This table gives calculated change in volume per atom, distance to the site's neighbours and maximum gap near the Fermi level of 15 point defects in crystals that contain tin. The calculations were done with r2SCAN+D3(BJ) in VASP 6.6.1.

```json
[
  {"crystal": "ZrHfSn2Se4S4", "crystal structure": "C2/m", "defect": "25% N", "change in volume (%)": -5.1, "mean distance to neighbours (Å)": 2.101, "max. gap near the Fermi level (eV)": 0.5},
  {"crystal": "SnSeS", "crystal structure": "P2_1/m", "defect": "12.5% Al", "change in volume (%)": -4.0, "mean distance to neighbours (Å)": 2.522, "max. gap near the Fermi level (eV)": 1.0},
  {"crystal": "ZnSn7O8", "crystal structure": "Pmm2", "defect": "12.5% N", "change in volume (%)": -2.8, "mean distance to neighbours (Å)": 2.191, "max. gap near the Fermi level (eV)": 0.2},
  {"crystal": "Sn4Se5S3", "crystal structure": "Pm", "defect": "P-doped, cell of 24 atoms", "change in volume (%)": -2.5, "mean distance to neighbours (Å)": 2.605, "max. gap near the Fermi level (eV)": 0.6},
  {"crystal": "PtSnSe2S2", "crystal structure": "P2/m", "defect": "Al-doped, cell of 24 atoms", "change in volume (%)": -2.4, "mean distance to neighbours (Å)": 2.522, "max. gap near the Fermi level (eV)": 0.9},
  {"crystal": "HfSnS4", "crystal structure": "P-3m1", "defect": "Ti-doped, cell of 24 atoms", "change in volume (%)": -1.7, "mean distance to neighbours (Å)": 2.463, "max. gap near the Fermi level (eV)": 1.0},
  {"crystal": "SnSe2", "crystal structure": "CdI2 type", "defect": "Ca-doped, cell of 27 atoms", "change in volume (%)": -1.7, "mean distance to neighbours (Å)": 2.865, "max. gap near the Fermi level (eV)": 0.5},
  {"crystal": "PtSnS4", "crystal structure": "C2/m", "defect": "As-doped, cell of 36 atoms", "change in volume (%)": -0.9, "mean distance to neighbours (Å)": 2.541, "max. gap near the Fermi level (eV)": 0.5},
  {"crystal": "ZrSnSe2S2", "crystal structure": "P3m1", "defect": "12.5% Cl", "change in volume (%)": -0.4, "mean distance to neighbours (Å)": 2.697, "max. gap near the Fermi level (eV)": 0.9},
  {"crystal": "SnC", "crystal structure": "P3m1", "defect": "Sb-doped, cell of 30 atoms", "change in volume (%)": 0.6, "mean distance to neighbours (Å)": 2.158, "max. gap near the Fermi level (eV)": 0.9},
  {"crystal": "Sn2SeS3", "crystal structure": "Cm", "defect": "8.33% Cl", "change in volume (%)": 1.2, "mean distance to neighbours (Å)": 2.751, "max. gap near the Fermi level (eV)": 1.1},
  {"crystal": "ZrSnSeS3", "crystal structure": "P3m1", "defect": "I-doped, cell of 24 atoms", "change in volume (%)": 1.5, "mean distance to neighbours (Å)": 2.959, "max. gap near the Fermi level (eV)": 0.8},
  {"crystal": "Sn4Se7S", "crystal structure": "Pm", "defect": "I-doped, cell of 24 atoms", "change in volume (%)": 3.2, "mean distance to neighbours (Å)": 3.047, "max. gap near the Fermi level (eV)": 0.9},
  {"crystal": "SnS2", "crystal structure": "CdI2 type", "defect": "Te-doped, cell of 27 atoms", "change in volume (%)": 3.2, "mean distance to neighbours (Å)": 2.849, "max. gap near the Fermi level (eV)": 1.4},
  {"crystal": "GeSnS4", "crystal structure": "P3m1", "defect": "25% Cl", "change in volume (%)": 5.2, "mean distance to neighbours (Å)": 2.676, "max. gap near the Fermi level (eV)": 0.3}
]
```

The maximum gap near the Fermi level ranges from 0.2 eV for ZnSn7O8 with 12.5% N to 1.4 eV for Te-doped SnS2. No consistent trend connects the changes in volume per atom to the maximum gaps near the Fermi level in this set. A mean maximum gap near the Fermi level of 0.8 eV holds for the 12 crystals that contain sulfur. The rest average 0.5 eV.